Here are 7 crystals that contain selenium with their formation energy, minimum direct gap and mean nearest-neighbour distance. The values come from PBE+D3(BJ) calculations run in VASP. No calculation is behind the mean atomic mass. It is read off the formula.

| crystal | structure | mean atomic mass (u) | formation energy (eV/atom) | minimum direct gap (eV) | mean nearest-neighbour distance (Å) |
|---|---|---|---|---|---|
| Zr5Se2S8 | P-3m1 | 58.04 | -1.5970 | 0.95 | 2.5733 |
| Se3Cl2 | P2_1/c | 61.56 | -0.2324 | 1.62 | 2.3209 |
| Sn3SeS5 | Cm | 66.16 | -0.4980 | 1.09 | 2.5927 |
| Pt2SnSe3S3 | Cm | 93.55 | -0.4244 | 0.81 | 2.4519 |
| Sc2Sb2Te3Se3 | Pm | 95.31 | -0.7320 | 0.51 | 2.8422 |
| Hf3Se5S | P3m1 | 106.93 | -1.3950 | 1.20 | 2.6372 |
| Hg3SeS2 | C2 | 124.14 | -0.1935 | 0.89 | 2.4382 |

The highest formation energy belongs to Hg3SeS2 (-0.1935 eV/atom), the lowest to Zr5Se2S8 (-1.5970 eV/atom). Crystals with a higher formation energy mostly have a smaller mean nearest-neighbour distance, though not in every case. This does not hold for Sc2Sb2Te3Se3 and Zr5Se2S8, though: the formation energy of Sc2Sb2Te3Se3 is higher (-0.7320 eV/atom compared with -1.5970 eV/atom), yet its mean nearest-neighbour distance is larger than that of Zr5Se2S8 (2.8422 Å compared with 2.5733 Å).